**Crystals that contain selenium: mean nearest-neighbour distance, maximum zone-centre phonon frequency without LO shift and formation energy**

The table lists mean nearest-neighbour distance, maximum zone-centre phonon frequency without LO shift and formation energy for 6 crystals that contain selenium. All values are calculated with revPBE+D3 in SIESTA.

```
crystal,structure,mean nearest-neighbour distance (Å),"max. phonon at Γ, no LO shift (cm⁻¹)",formation energy (eV/atom)
Hg3SeS2,Imm2,2.5718,286.1,-0.2463
MgHg2Te2Se,P3m1,2.7050,299.1,-0.3943
MgCd2Te2Se,P3m1,2.7019,304.6,-0.5925
Mg3Cd4HgSe8,Pm,2.5856,316.6,-0.8078
MgZn2Te2Se,P3m1,2.6143,325.4,-0.5585
Zn3TeSeS,P3m1,2.4174,340.3,-0.6040
```

Hg3SeS2 tops the table in formation energy with −0.2463 eV/atom, and Mg3Cd4HgSe8 comes last with −0.8078 eV/atom. Where maximum zone-centre phonon frequency without LO shift is higher, formation energy is mostly lower. Against the trend, MgZn2Te2Se has a higher maximum zone-centre phonon frequency without LO shift than MgCd2Te2Se, 325.4 cm⁻¹ against 304.6 cm⁻¹, while its formation energy of −0.5585 eV/atom is higher than the −0.5925 eV/atom of MgCd2Te2Se.